### Computed minimum optical phonon frequency, elastic constant C13 and estimated Vickers hardness for a set of crystals of space group P-4m2

Listed below are the minimum optical phonon frequency, elastic constant C13 and estimated Vickers hardness of 7 crystals of space group P-4m2, as obtained from calculations at the MACE-MPA-0 level with MACE.

| crystal | min. optical phonon at Γ (cm⁻¹) | C13 (GPa) | estimated Vickers hardness (GPa) |
|---|---|---|---|
| Si3Ge | 135 | 60 | 6.9 |
| Al2Ga2Sb3P | 57 | 48 | 4.3 |
| In4SbAsP2 | 46 | 46 | 3.2 |
| GaInAs2 | 65 | 47 | 3.7 |
| In2AsP | 65 | 51 | 3.7 |
| In2PN | 78 | 65 | 4.0 |
| Al2SbP | 105 | 56 | 5.2 |

For most pairs of crystals in the table, the one with the higher elastic constant C13 also has the higher minimum optical phonon frequency. An exception is Al2Ga2Sb3P. Its elastic constant C13 (48 GPa) is higher than that of GaInAs2 (47 GPa), yet its minimum optical phonon frequency, 57 cm⁻¹, is lower than the 65 cm⁻¹ of GaInAs2. Of all entries, Si3Ge has the highest minimum optical phonon frequency and In4SbAsP2 the lowest minimum optical phonon frequency, at 135 cm⁻¹ and 46 cm⁻¹ respectively. The mean minimum optical phonon frequency is 64 cm⁻¹ for the 4 entries that contain indium and 99 cm⁻¹ for all other entries.